### Effective hole mass, minimum direct gap and effective electron mass for a set of crystals that contain selenium

The effective hole mass, minimum direct gap and effective electron mass of 9 crystals that contain selenium are given in the table below. None of these values is measured: each was calculated with r2SCAN+D3(BJ) in VASP.

```
crystal	structure	hole mass (mₑ)	minimum direct gap (eV)	electron mass (mₑ)
Sb6Te4Se4S	Cm	0.257	0.4	0.190
Hf2Se3S	P-3m1	0.286	1.0	0.475
Ga3InSe4	P2_1/m	0.292	1.2	0.141
ZrHf3Se3S5	Cm	0.306	1.0	0.587
Sb4Se3S3	P2/m	0.461	0.3	0.193
Sn3Se4S2	P3m1	0.636	1.3	0.366
Mo3TeSeS4	Cm	0.911	1.5	0.641
PH2SeC8F3	P-1	2.324	1.7	3.632
H8SeC13	P2/c	4.474	2.5	2.254
```

In most cases a larger effective hole mass goes with a larger minimum direct gap. One exception concerns Sb4Se3S3 and Hf2Se3S. The effective hole mass is larger for Sb4Se3S3 (0.461 mₑ) than for Hf2Se3S (0.286 mₑ), while the minimum direct gap of Sb4Se3S3, at 0.3 eV, is smaller than that of Hf2Se3S, at 1.0 eV. H8SeC13 comes out with the largest minimum direct gap in the table, 2.5 eV, whilst Sb4Se3S3 has the smallest minimum direct gap, 0.3 eV.